**A table of bulk modulus and elastic constant C33 for crystals that contain nickel**

The following table collects bulk modulus and elastic constant C33 for 17 crystals that contain nickel. These are calculated values, obtained with SevenNet-0 using SevenNet 0.13.0. The mean atomic mass follows from the formula alone, so it is not among the calculated results.

<table>
<tr><th>crystal</th><th>structure</th><th>mean atomic mass (u)</th><th>bulk modulus (GPa)</th><th>C33 (GPa)</th></tr>
<tr><td>Co2NiSn6</td><td>P-3m1</td><td>98.76</td><td>90.6</td><td>113.5</td></tr>
<tr><td>CoNi2Ge6</td><td>I4/mmm</td><td>68.01</td><td>104.3</td><td>127.0</td></tr>
<tr><td>Ga2Ni2Sn</td><td>P4/mbm</td><td>75.11</td><td>120.2</td><td>163.8</td></tr>
<tr><td>In2NiAuPd2</td><td>P3m1</td><td>116.36</td><td>126.0</td><td>182.2</td></tr>
<tr><td>Al6Co2Ni</td><td>P-3m1</td><td>37.61</td><td>132.3</td><td>182.8</td></tr>
<tr><td>NiPdSi</td><td>P3m1</td><td>64.40</td><td>134.2</td><td>112.1</td></tr>
<tr><td>MgCoNi2C</td><td>P4/mmm</td><td>42.53</td><td>139.8</td><td>242.9</td></tr>
<tr><td>Fe4CoNi3</td><td>I4/mmm</td><td>57.30</td><td>144.8</td><td>182.9</td></tr>
<tr><td>InCo2Ni</td><td>I4/mmm</td><td>72.84</td><td>148.8</td><td>178.4</td></tr>
<tr><td>CoNiRuSi6</td><td>I4mm</td><td>43.02</td><td>154.8</td><td>185.6</td></tr>
<tr><td>Al5Ni3CuIr</td><td>P4mm</td><td>56.68</td><td>158.2</td><td>186.6</td></tr>
<tr><td>Ni6Si2Ge</td><td>P-62m</td><td>53.44</td><td>183.4</td><td>190.4</td></tr>
<tr><td>CoNi2Pd</td><td>I4/mmm</td><td>70.68</td><td>198.0</td><td>227.5</td></tr>
<tr><td>Ni2PdPt</td><td>I4/mmm</td><td>104.72</td><td>210.2</td><td>226.2</td></tr>
<tr><td>Co6Ni5Ru3</td><td>P3m1</td><td>67.88</td><td>219.6</td><td>324.4</td></tr>
<tr><td>MnFe2Ni</td><td>P3m1</td><td>56.33</td><td>241.7</td><td>509.9</td></tr>
<tr><td>Ni2Ru3</td><td>P4/mmm</td><td>84.12</td><td>250.9</td><td>297.9</td></tr>
</table>

The elastic constant C33 ranges from 112.1 GPa for NiPdSi to 509.9 GPa for MnFe2Ni. Crystals with a higher elastic constant C33 tend to have a higher bulk modulus as well. MgCoNi2C and Al5Ni3CuIr are one example that goes against this tendency. MgCoNi2C has the higher elastic constant C33 (242.9 GPa against 186.6 GPa), but its bulk modulus is lower: 139.8 GPa against 158.2 GPa.